### Computed formation energy and volume per atom for crystals that contain selenium

For 8 crystals that contain selenium, the formation energy and volume per atom were calculated with PET-OMat-S+D3(BJ) using UPET 0.3.1, and the results are given in the following table.

```
crystal            formation energy (eV/atom)  volume per atom (Å³)
CaY2Te2Se2 (P2/m)                       -1.71                 30.49
Sc6Te7Se2 (C2/m)                        -1.29                 27.68
Ga4SeS3 (P3m1)                          -0.67                 22.23
W2Se3S (Cm)                             -0.65                 19.43
W3MoTe2Se4S2 (Pm)                       -0.55                 20.49
Cd6Te4SeS (P3)                          -0.43                 31.93
SeS5 (C2)                               -0.08                 23.45
In4SeC2S (I-4)                           0.15                 21.36
```

No crystal in the table exceeded Cd6Te4SeS in volume per atom (31.93 Å³), and none fell below W2Se3S (19.43 Å³). Within this table, the volume per atom showed no consistent dependence on the formation energy. Averaged over the 4 crystals that contain tellurium, the volume per atom was 27.65 Å³, and over the remaining ones 21.62 Å³.